# Volume per atom and formation energy for a set of crystals that contain tungsten

For 10 crystals that contain tungsten, we calculated volume per atom and formation energy with PET-OMat-S, using UPET 0.3.1. The results are given in the following table.

| crystal | structure | volume per atom (Å³) | formation energy (eV/atom) |
|---|---|---|---|
| WMoN2 | R3 | 10.1 | -0.38 |
| NbW2Mo3 | Cmm2 | 16.3 | -0.03 |
| Hf2WMo2C5 | R-3m | 11.2 | -0.33 |
| WP | Pnma | 14.7 | -0.36 |
| WMo5N6 | P-3m1 | 10.1 | -0.45 |
| Ti2Al12WMo | P4/mmm | 15.4 | -0.31 |
| AgW | CsCl type | 16.6 | 1.18 |
| Co4W | I4/m | 11.6 | 0.03 |
| Ta2WMo2 | Fmmm | 16.8 | -0.08 |
| Pt4W | I4/m | 15.5 | -0.30 |

When the crystals are compared pairwise, the one with the higher formation energy mostly has the larger volume per atom too. Not every pair follows the rule. For Co4W the formation energy is 0.03 eV/atom and for Pt4W it is -0.30 eV/atom, yet the volume per atom of Co4W (11.6 Å³) is smaller than that of Pt4W (15.5 Å³).